Calculated distance to the site's neighbours and change in volume per atom of point defects in crystals that contain oxygen

This table covers 6 point defects in crystals that contain oxygen. The distance to the site's neighbours and change in volume per atom shown for each were computed with r2SCAN, and the runs were done in the unnamed plane-wave code.

<table>
<tr><th>crystal</th><th>crystal structure</th><th>defect</th><th>mean distance to neighbours (Å)</th><th>change in volume (%)</th></tr>
<tr><td>RuWO5</td><td>Amm2</td><td>10% N, +0.75% biaxial strain in the (100) plane</td><td>1.84</td><td>-0.6</td></tr>
<tr><td>Cu2O</td><td>Pn-3m</td><td>6.25% Ge</td><td>2.15</td><td>2.0</td></tr>
<tr><td>Ag2O3</td><td>Fdd2</td><td>Bi-doped, cell of 30 atoms</td><td>2.22</td><td>1.7</td></tr>
<tr><td>Ba2ZrTiO6</td><td>Fm-3m</td><td>Cl-doped, cell of 40 atoms</td><td>2.36</td><td>3.4</td></tr>
<tr><td>Ta2O5</td><td>Pmmn</td><td>25% Rh</td><td>1.95</td><td>-2.1</td></tr>
<tr><td>WO3</td><td>Pmmn</td><td>Nb-doped, −1% biaxial strain in the (100) plane, cell of 32 atoms</td><td>1.96</td><td>0.9</td></tr>
</table>

Crystals with a larger distance to the site's neighbours mostly have a larger change in volume per atom as well, though the trend is not strict. Compare Bi-doped Ag2O3 and Cu2O with 6.25% Ge. The distance to the site's neighbours is larger for Bi-doped Ag2O3 (2.22 Å against 2.15 Å), but the change in volume per atom of Bi-doped Ag2O3 is smaller (1.7 % against 2.0 %), contrary to the trend. A similar distance to the site's neighbours does not mean a similar change in volume per atom. For Ta2O5 with 25% Rh and Nb-doped WO3 the distance to the site's neighbours is 1.95 Å and 1.96 Å, but the change in volume per atom is -2.1 % and 0.9 %.